Overview of the calculated defect formation energy and density of states near the Fermi level of point defects in crystals that contain hafnium

Listed below are the defect formation energy and density of states near the Fermi level of 17 point defects in crystals that contain hafnium, as calculated with PBE in CP2K.

```
crystal,crystal structure,defect,defect formation energy (eV),DOS within 0.4 eV of the Fermi level (states/eV per atom)
Hf5Al2C3,R-3m,"C-on-Al antisite, cell of 30 atoms",3.2,0.3
HfTa3WC5,R3m,"C vacancy (site 3 of 5), cell of 29 atoms",0.6,0.3
HfNbCN,R3m,"C-on-N antisite, cell of 28 atoms",1.3,0.3
HfTa4C5,Immm,"Ta vacancy (site 1 of 2), cell of 29 atoms",4.7,0.3
HfTiCN,R3m,"Hf vacancy, cell of 27 atoms",5.6,0.2
ZrHf3C4,R-3m,"C vacancy (next to 3 Hf and 3 Zr), cell of 31 atoms",1.5,0.2
HfTaC2,R-3m,"Hf vacancy, cell of 27 atoms",6.4,0.2
Hf3WC4,R-3m,"C vacancy (next to 6 Hf), cell of 31 atoms",1.8,0.3
HfTiSi4,P2/c,"Ti vacancy, cell of 23 atoms",4.0,0.4
HfTaN2,P-6m2,"H interstitial, cell of 37 atoms",0.3,0.3
HfTi6N7,C2/m,"Ti vacancy (site 2 of 3), cell of 27 atoms",3.2,0.3
Hf4TiCN4,R3m,"C interstitial, cell of 31 atoms",3.6,0.3
Hf2Si2PI,P4mm,"Hf vacancy (next to 4 P and 4 Si), cell of 23 atoms",5.4,0.4
ZrHf3Nb2N6,P3m1,"Nb vacancy (site 1 of 2), cell of 35 atoms",0.4,0.3
HfN,rock salt,"Hf vacancy, cell of 31 atoms",-1.9,0.3
HfTi4N5,I4/m,"N vacancy (next to 1 Hf and 5 Ti), cell of 29 atoms",2.9,0.4
ZrHf4N5,R-3m,"Hf vacancy (site 1 of 2), cell of 29 atoms",2.2,0.3
```

A clear correlation between density of states near the Fermi level and defect formation energy is not found in the present data. The highest defect formation energy in the table is found for the Hf vacancy in HfTaC2 (6.4 eV), and the lowest defect formation energy for the Hf vacancy in HfN (-1.9 eV). All defects considered are neutral. Their energies are given for atoms exchanged with the pure elements.